**Table of effective electron mass, minimum direct gap and volume per atom: crystals of space group R-3m**

I used VASP with LDA to calculate the effective electron mass, minimum direct gap and volume per atom of the 8 crystals of space group R-3m in this table. Mean atomic mass is taken from the formula and is not an output of the runs.

```
crystal    electron mass (mₑ)  minimum direct gap (eV)  mean atomic mass (u)  volume per atom (Å³)
ScInN2                  0.700                     2.75                  46.9                 11.59
K2BrCl                  0.375                     4.48                  48.4                 30.24
CdCN2                   0.698                     2.42                  38.1                 12.63
InAlN2                  0.337                     2.34                  42.5                 10.20
CsYTe2                  0.399                     1.71                 119.3                 36.62
ScAl2GaN4               0.458                     2.09                  28.1                  9.11
Al4C3                   0.347                     1.99                  20.6                 11.28
CuInS2                  0.354                     1.17                  60.6                 21.86
```

Sorting by volume per atom roughly sorts by mean atomic mass too, since larger volumes per atom tend to come with higher mean atomic masses. An exception is K2BrCl: its volume per atom is larger than that of CuInS2 (30.24 Å³ against 21.86 Å³), yet its mean atomic mass is lower (48.4 u against 60.6 u).